**Minimum direct gaps across a set of crystals that contain cadmium**

Using GPAW with HSE06@PBE, the minimum direct gaps were calculated for 9 crystals that contain cadmium. The table below shows what came out. The crystal structures used here were relaxed beforehand with a different method, rVV10. We should keep in mind that the mean atomic mass is not a calculated result. It is simply read off from the formula.

```
crystal	mean atomic mass (u)	minimum direct gap (eV)
CdPbTeSe (R3m)	132	1.3
CdGe2I6 (P-3m1)	113	2.7
CdSnBr4 (P4/nmm)	92	1.4
CdGe2Br6 (P-3m1)	82	3.0
Cd2AsPSe6 (R3)	80	1.7
CdSn3O4 (P4mm)	67	1.9
CdSnO2 (Cmc2_1)	66	1.8
CdZnS2 (P-6m2)	60	1.3
HfCdGe2O5 (P3m1)	57	1.5
```

It is natural to ask whether the mean atomic mass and the minimum direct gap are linked. For the crystals in this table, there is no clear sign that they are.